Listed: defect formation energy, outward shift of the neighbours and maximum shift of a host atom of 10 point defects in crystals that contain nitrogen, computed with r2SCAN in the unnamed code.

```
crystal,crystal structure,defect,defect formation energy (eV),mean outward shift of neighbours (Å),max. shift of a host atom (Å)
ZrSi3Ge2N8,Cc,"Si-on-Ge antisite (site 2 of 2), cell of 28 atoms",-2.62,-0.1,0.1
HfN,NiAs type,"Hf vacancy, cell of 35 atoms",-0.36,0.1,0.1
Ga2In2AsN3,R3m,"N vacancy (next to 1 Ga), cell of 31 atoms",1.74,-0.4,0.4
NbMoN2,P-6m2,"N vacancy, cell of 35 atoms",1.86,0.0,0.1
Ta2CN,Cmc2_1,"C-on-N antisite, cell of 32 atoms",2.18,0.0,0.0
Zr3SiGe2N8,Imm2,"N vacancy (next to 1 Ge and 3 Zr), cell of 27 atoms",2.81,0.0,0.6
Hf2Ti2C3N,R-3m,"N vacancy, cell of 31 atoms",2.89,0.1,0.1
ZrHfN2,P-6m2,"Zr vacancy, cell of 47 atoms",3.94,0.1,0.1
Sc2AlGaN4,I-4,"Al vacancy, cell of 31 atoms",10.03,0.5,0.5
Si3Ge3N8,Cc,"Si vacancy (site 1 of 3), cell of 27 atoms",11.87,0.2,0.3
```

Of all entries, the Si vacancy in Si3Ge3N8 has the highest defect formation energy (11.87 eV) and the Si-on-Ge antisite in ZrSi3Ge2N8 the lowest (−2.62 eV). A higher defect formation energy mostly goes with a larger outward shift of the neighbours here. Compare the C-on-N antisite in Ta2CN (defect formation energy 2.18 eV, outward shift of the neighbours 0.0 Å) with the Hf vacancy in HfN (defect formation energy −0.36 eV, outward shift of the neighbours 0.1 Å). The C-on-N antisite in Ta2CN has the higher defect formation energy, yet the smaller outward shift of the neighbours.

All defects are taken as neutral, with energies referred to exchange of atoms with the pure elements.